This table contains refractive index at 193 nm, refractive index at 589 nm and formation energy of 7 crystals of three elements. The values come from PBEsol calculations run in VASP 6.6.1.

```
crystal,refractive index at 193 nm,refractive index at 589 nm,formation energy (eV/atom)
La2CuO4 (I4/mmm),2.34,1.9,-2.68
BaMoO3 (cubic perovskite),2.27,0.2,-2.56
ZrHf2N2 (R3m),2.26,2.7,-1.63
Mg5ZnO6 (P-6m2),1.97,1.9,-2.54
CdWSe4 (Pnc2),1.80,2.5,-0.17
Nb2Ni5Pd5 (Pmmm),1.03,4.2,-0.24
Al7InP8 (P-3m1),0.98,5.2,-0.32
```

The refractive index at 589 nm ranges from 0.2 for BaMoO3 to 5.2 for Al7InP8. The data show a tendency for refractive index at 193 nm to decrease as refractive index at 589 nm increases: entries with a higher refractive index at 589 nm mostly have a lower refractive index at 193 nm. Compared with BaMoO3, La2CuO4 has a higher refractive index at 589 nm (1.9 against 0.2) but a higher refractive index at 193 nm (2.34 against 2.27), contrary to the tendency. The mean refractive index at 589 nm is 1.3 among the 3 crystals that contain oxygen and 3.7 among the rest.